## Crystals of four elements: Debye temperature, minimum optical phonon frequency and Poisson's ratio

For a first look at crystals of four elements, the table shows the Debye temperature, minimum optical phonon frequency and Poisson's ratio of 9 of them, as calculated with PBEsol in VASP.

```json
[
  {"crystal": "Al7Sb2As2P3 (R3m)", "elastic Debye temperature (K)": 383.82, "min. optical phonon at Γ (cm⁻¹)": 35, "Poisson's ratio": 0.27},
  {"crystal": "Pb4Te2SeS (C2/m)", "elastic Debye temperature (K)": 198.16, "min. optical phonon at Γ (cm⁻¹)": 38, "Poisson's ratio": 0.26},
  {"crystal": "Na2Sb2TeSe3 (Pm)", "elastic Debye temperature (K)": 226.29, "min. optical phonon at Γ (cm⁻¹)": 45, "Poisson's ratio": 0.26},
  {"crystal": "ZrHf3CN (Amm2)", "elastic Debye temperature (K)": 402.07, "min. optical phonon at Γ (cm⁻¹)": 50, "Poisson's ratio": 0.27},
  {"crystal": "GaInBP3 (Imm2)", "elastic Debye temperature (K)": 436.63, "min. optical phonon at Γ (cm⁻¹)": 66, "Poisson's ratio": 0.27},
  {"crystal": "YAl2InO6 (P-3m1)", "elastic Debye temperature (K)": 610.07, "min. optical phonon at Γ (cm⁻¹)": 100, "Poisson's ratio": 0.30},
  {"crystal": "Be2SiSnP4 (I-4)", "elastic Debye temperature (K)": 527.40, "min. optical phonon at Γ (cm⁻¹)": 127, "Poisson's ratio": 0.22},
  {"crystal": "LiTiAlPd (F-43m)", "elastic Debye temperature (K)": 510.02, "min. optical phonon at Γ (cm⁻¹)": 212, "Poisson's ratio": 0.25},
  {"crystal": "TiSi4GeN8 (F-43m)", "elastic Debye temperature (K)": 972.72, "min. optical phonon at Γ (cm⁻¹)": 261, "Poisson's ratio": 0.24}
]
```

There is a tendency here: a higher minimum optical phonon frequency usually goes along with a higher Debye temperature. LiTiAlPd and YAl2InO6 go against this. With 212 cm⁻¹, LiTiAlPd has the higher minimum optical phonon frequency (for YAl2InO6 it is 100 cm⁻¹), but the Debye temperature of LiTiAlPd, 510.02 K, is lower than that of YAl2InO6, 610.07 K. The highest minimum optical phonon frequency belongs to TiSi4GeN8 (261 cm⁻¹), and the lowest to Al7Sb2As2P3 (35 cm⁻¹). Calculations of this kind say nothing about whether each of these crystals can be made, and some of them exist only on paper.